# Table of volume per atom, density and band gap for crystals of space group Immm that contain oxygen

This table covers volume per atom, density and band gap for 14 crystals of space group Immm that contain oxygen. The numbers come from calculations. They were run in VASP with r2SCAN. One column is not computed: the mean atomic mass. It is taken from the formula.

| crystal | volume per atom (Å³) | density (g/cm³) | band gap (eV) | mean atomic mass (u) |
|---|---|---|---|---|
| Y2TaNbO8 | 13.3 | 6.0 | 2.77 | 48.3 |
| LuTaO4 | 12.9 | 9.0 | 3.49 | 70.0 |
| Lu2TaNbO8 | 12.9 | 8.1 | 2.79 | 62.6 |
| Mo3PbO8 | 12.6 | 6.9 | 0.00 | 51.9 |
| AlO | 12.5 | 2.9 | 2.22 | 21.5 |
| ZrSn3O8 | 12.4 | 6.4 | 2.48 | 47.9 |
| GeSn3O8 | 11.4 | 6.7 | 1.72 | 46.4 |
| Ir3WO8 | 11.0 | 11.2 | 0.00 | 74.0 |
| TiRu3O8 | 10.5 | 6.3 | 0.00 | 39.9 |
| ZrGe3O8 | 10.3 | 5.9 | 2.30 | 36.4 |
| HfTi2SiO8 | 10.2 | 5.8 | 2.31 | 35.9 |
| Hf2TiO6 | 10.2 | 9.1 | 2.08 | 55.6 |
| Hf2GeO6 | 10.1 | 9.6 | 1.35 | 58.4 |
| SiGe3O8 | 8.9 | 5.8 | 3.14 | 31.2 |

The mean atomic mass and the density tend to rise together. A higher mean atomic mass usually comes with a higher density. Some crystals may not follow. An exception is Y2TaNbO8 compared with GeSn3O8. Its mean atomic mass is higher: 48.3 u versus 46.4 u. Its density is lower: 6.0 g/cm³ versus 6.7 g/cm³. The atoms of Y2TaNbO8 are heavier than those of GeSn3O8. Still, Y2TaNbO8 is less dense. Its volume per atom is 13.3 Å³. For GeSn3O8 it is 11.4 Å³. Density is mean atomic mass divided by volume per atom. So this difference in volume explains the result. LuTaO4 and Hf2GeO6 likewise go against the tendency. The mean atomic mass of LuTaO4 is 70.0 u, and that of Hf2GeO6 is 58.4 u. The higher mean atomic mass belongs to LuTaO4. Even so, LuTaO4 has the lower density. Its value is 9.0 g/cm³, compared with 9.6 g/cm³ for Hf2GeO6. More room per atom explains why LuTaO4 is less dense than Hf2GeO6. The volume per atom of LuTaO4 is 12.9 Å³. That of Hf2GeO6 is 10.1 Å³. This holds even though LuTaO4 has the heavier atoms. Density is mean atomic mass over volume per atom. Ir3WO8 has the highest density in the table, at 11.2 g/cm³. AlO has the lowest, at 2.9 g/cm³.